## Volume per atom, c-axis phonon-limited resistivity at 300 K and product of resistivity and mean free path of crystals of three elements

We calculated the volume per atom, c-axis phonon-limited resistivity at 300 K and product of resistivity and mean free path of 12 crystals of three elements with r2SCAN. The runs were done in the unnamed plane-wave code. The table shows the results. The calculations do not give the mean atomic mass. The formula does.

```
crystal   structure  mean atomic mass (u)  volume per atom (Å³)  c-axis phonon-limited resistivity at 300 K (μΩ cm)  resistivity × mean free path (×10⁻¹⁶ Ω m²)
ScHfSn       P4/nmm                114.05                  23.3                                                  98                                        24.4
TiAlW2       P4/mmm                110.63                  15.7                                                   9                                        10.2
TiTa3N2        P3m1                103.12                  13.1                                                  15                                        11.5
VW2N3           R32                 76.77                   9.6                                                  15                                         6.7
SrCdSi        P-6m2                 76.04                  27.1                                                 108                                        32.3
InNi2Cu      I4/mmm                 73.94                  12.9                                                   3                                        10.1
Sc3Sb2S       P-3m1                 68.41                  22.7                                                  74                                        25.5
HfTiN2        P-6m2                 63.59                  10.6                                                  15                                        15.2
Al2Cu3Ag       P3m1                 58.75                  13.8                                                   6                                         9.5
YZrN2          R-3m                 52.04                  13.1                                                  13                                        11.9
TiNbAl2      I4/mmm                 48.68                  16.3                                                  21                                        11.5
Ti2AlN         R-3m                 34.18                  13.2                                                  23                                        14.9
```

- Crystals with a larger product of resistivity and mean free path mostly have a higher c-axis phonon-limited resistivity at 300 K.
- TiAlW2 is an exception. Its product of resistivity and mean free path is larger than that of VW2N3 (10.2 ×10⁻¹⁶ Ω m² against 6.7 ×10⁻¹⁶ Ω m²). But its c-axis phonon-limited resistivity at 300 K is lower: 9 μΩ cm against 15 μΩ cm.
- The c-axis phonon-limited resistivity at 300 K is highest for SrCdSi (108 μΩ cm) and lowest for InNi2Cu (3 μΩ cm).